The table below gives the elastic constant C11, Young's modulus and maximum zone-centre phonon frequency without LO shift of 8 crystals that contain strontium. All values were calculated with SevenNet-l3i5 in SevenNet.

```
crystal              C11 (GPa)  Young's modulus (GPa)  max. phonon at Γ, no LO shift (cm⁻¹)
Ba2SrHf3O9 (P4/mmm)        317                    242                                   748
Sr2TaFeO6 (P4/mmm)         313                    220                                   726
BaSrHfTiO6 (F-43m)         296                    236                                   788
BaSrTaInO6 (F-43m)         254                    104                                   813
Sr2RuPbO6 (P4/mmm)         248                    145                                   674
Sr2Fe2O5 (P4/mmm)          225                    143                                   638
SrCaFe2O6 (P4/mmm)         201                    158                                   497
SrZnO2 (R-3m)               78                     41                                   780
```

- The Young's modulus ranges from 41 GPa for SrZnO2 to 242 GPa for Ba2SrHf3O9.
- On the whole, a higher elastic constant C11 goes together with a higher Young's modulus in this table.
- Compare BaSrTaInO6 with SrCaFe2O6. The elastic constant C11 of BaSrTaInO6 is higher (254 GPa against 201 GPa), while its Young's modulus is lower (104 GPa against 158 GPa), contrary to the tendency.

Whether each of these crystals can be made is not something these calculations answer. Some of them exist only on paper.